## Band gaps of crystals that contain scandium

For 10 crystals that contain scandium, the band gaps shown below come from calculations with PBEsol, run in VASP 6.6.1. The atoms sit where a prior relaxation with PBE placed them. Of all the numbers in the table, only the mean atomic mass is fixed by the formula instead of calculated.

| crystal | mean atomic mass (u) | band gap (eV) |
|---|---|---|
| ScAlN2 (P4/mmm) | 25 | 0.6 |
| ScInN2 (P4/mmm) | 47 | 0.4 |
| Sc2AlAs3 (Immm) | 57 | 0.0 |
| ScAl2As3 (P-6m2) | 54 | 0.0 |
| Sc3GaO6 (R3) | 30 | 4.2 |
| Sr2ScTaO6 (P4/mmm) | 50 | 1.3 |
| ScTiBi2O6 (R3) | 61 | 0.0 |
| YSc2N3 (Cmcm) | 37 | 0.5 |
| ScGaN2 (P4/mmm) | 36 | 0.0 |
| Sc2NiSe4 (spinel) | 66 | 0.0 |

As a rule, the mean atomic mass falls as the band gap rises in this table. The tendency has exceptions, among them Sr2ScTaO6 and ScGaN2. Although the band gap of Sr2ScTaO6 is larger, at 1.3 eV against 0.0 eV, its mean atomic mass is higher: 50 u against 36 u. On average, the band gap comes to 1.8 eV for the 3 crystals that contain oxygen, and to 0.2 eV for the rest.